Using VASP 6.6.1 at the SCAN level, we calculated the electron affinity, minimum direct gap and ionisation energy of 10 films with (11-20) faces that contain tellurium. The results are tabulated below. These calculations start from structures that had already been relaxed with r2SCAN.

| crystal | crystal structure | film | electron affinity (eV) | minimum direct gap (eV) | ionisation energy (eV) |
|---|---|---|---|---|---|
| Hg3TeS2(11-20) | P3m1 | 8.8 Å | 4.60 | 0.841 | 5.440 |
| ZnHgTeSe(11-20) | P3m1 | 10.8 Å | 4.53 | 0.986 | 5.515 |
| MgCdTe2(11-20) | R3m | 11.4 Å | 3.64 | 2.112 | 5.750 |
| Cd2HgTe2Se(11-20) | P3m1 | 6.8 Å | 4.22 | 1.224 | 5.449 |
| Cd2TeSe(11-20) | P3m1 | 4.4 Å | 3.46 | 2.479 | 5.943 |
| Cd2HgTeS2(11-20) | P3m1 | 6.4 Å | 4.29 | 1.477 | 5.771 |
| CdPb4Te4S(11-20) | R3m | 8.8 Å | 3.78 | 1.328 | 4.965 |
| MgZn2Te3(11-20) | P3m1 | 8.7 Å | 3.25 | 2.378 | 5.628 |
| CdTe(11-20) | wurtzite | 9.2 Å | 3.73 | 1.905 | 5.632 |
| Zn2TeS(11-20) | R3m | 8.1 Å | 3.47 | 2.232 | 5.705 |

As a rule, though not in every case, the electron affinity is smaller where the minimum direct gap is larger. The tendency does not hold for Cd2TeSe(11-20) and MgZn2Te3(11-20). The minimum direct gap is 2.479 eV for Cd2TeSe(11-20) and 2.378 eV for MgZn2Te3(11-20), while the electron affinity is 3.46 eV and 3.25 eV respectively, so the electron affinity of Cd2TeSe(11-20) is larger. At 2.479 eV, the minimum direct gap of Cd2TeSe(11-20) is the largest in the set. At the other end, Hg3TeS2(11-20) has a minimum direct gap of 0.841 eV.